**Table of minimum direct gap and density for crystals of three elements**

For 19 crystals of three elements I computed the minimum direct gap and density using LAK as implemented in VASP 6.6.1. The values are collected below.

```
crystal                    minimum direct gap (eV)  density (g/cm³)
GaAlN2 (P-6m2)                                 2.7            4.860
Mg3Ag2Se4 (P-43m)                              1.6            4.242
ScGaO3 (R3m)                                   2.7            4.529
Si2GeC (P-4m2)                                 0.4            3.765
AlBiO3 (R3c)                                   3.7            8.294
HfSiC2 (P-4m2)                                 0.3            7.220
SnPbO3 (Amm2)                                  3.2            8.871
GaInN2 (P-4m2)                                 0.8            6.353
Cs2PtCl6 (Fm-3m)                               2.2            4.152
SrHfO3 (cubic perovskite)                      4.9            7.417
B2SbP (R3m)                                    1.8            4.753
MgZnO2 (R-3m)                                  3.8            5.205
Sr2TiO4 (I4/mmm)                               2.8            4.876
TlPbI3 (Cmcm)                                  2.6            5.883
CaSb2O6 (P-31m)                                4.1            5.198
TaNbN2 (Imm2)                                  0.9           11.136
CsZnSb (P-6m2)                                 0.8            4.623
MgBrF (P6_3/mmc)                               4.6            2.984
Ag3BrCl2 (P-6m2)                               1.5            5.424
```

I see no clear relation between the density and the minimum direct gap in this table. Of all entries, TaNbN2 comes out with the highest density (11.136 g/cm³), while MgBrF has the lowest (2.984 g/cm³).